Here we look at 8 crystals that contain antimony. The table shows their band gap and formation energy. We calculated these values with r2SCAN, using VASP 6.6.1. The column with the mean atomic mass needs no calculation. You can get it from the formula alone.

| crystal | structure | band gap (eV) | formation energy (eV/atom) | mean atomic mass (u) |
|---|---|---|---|---|
| Mg2BiSb3O12 | Cmm2 | 1.08 | -1.8739 | 45 |
| In2AuSn2Sb | R3m | 0.00 | -0.0234 | 131 |
| GaIn2SbP2 | P3m1 | 0.41 | -0.3264 | 81 |
| GeSb2Te2S2 | I-4m2 | 0.00 | 0.0186 | 91 |
| GaBSbP | P3m1 | 0.86 | -0.0896 | 58 |
| Al6Sb5As | P-62m | 0.00 | -0.0234 | 70 |
| Al2InSb3 | I-4m2 | 1.23 | -0.2390 | 89 |
| InB4Sb5 | Cm | 0.00 | 0.3605 | 77 |

There is a tendency in the table. Crystals with a larger band gap generally show a lower formation energy. It holds for most crystals, but not necessarily for all. Here is one exception. The band gap of GaBSbP is 0.86 eV, and that of GaIn2SbP2 is 0.41 eV. So GaBSbP has the larger band gap. But the formation energy of GaBSbP is higher: -0.0896 eV/atom, compared with -0.3264 eV/atom for GaIn2SbP2.